Data set: films with (11-20) faces and their electron affinity, minimum direct gap and ionisation energy

The table lists 10 films with (11-20) faces together with their electron affinity, minimum direct gap and ionisation energy. All values were calculated with r2SCAN+D4 in VASP 6.6.1. Before these calculations, all structures had been relaxed with PBEsol.

```
crystal            crystal structure                   film  electron affinity (eV)  minimum direct gap (eV)  ionisation energy (eV)
BeO(11-20)                  wurtzite                 10.8 Å                     0.9                    6.851                   7.711
LiAlO2(11-20)                   R-3m                  5.6 Å                     2.1                    4.133                   6.193
NaBiSeS(11-20)                   R3m                  4.1 Å                     2.6                    2.669                   5.020
Al2AsP(11-20)                    R3m                  7.9 Å                     4.3                    1.850                   5.845
InAlSb2(11-20)                  P3m1                  8.9 Å                     3.9                    1.563                   5.110
B2PN(11-20)                        –  7 Å, P at the surface                     4.7                    1.119                   5.148
GaInN2(11-20)                   P3m1                  8.4 Å                     4.5                    1.082                   5.583
CaIn2P2(11-20)              P6_3/mmc                  8.0 Å                     3.5                    0.718                   4.050
GaIn2SbAs2(11-20)               P3m1                  6.5 Å                     4.5                    0.700                   5.011
CaLi4MgSi2(11-20)                R3m                 11.2 Å                     3.3                    0.376                   3.683
```

Next we compare the minimum direct gap with the ionisation energy. Crystals with a larger minimum direct gap mostly have a higher ionisation energy as well. NaBiSeS(11-20) and GaInN2(11-20) run against this tendency. Although NaBiSeS(11-20) has the larger minimum direct gap (2.669 eV, compared with 1.082 eV for GaInN2(11-20)), its ionisation energy of 5.020 eV is lower than the 5.583 eV of GaInN2(11-20).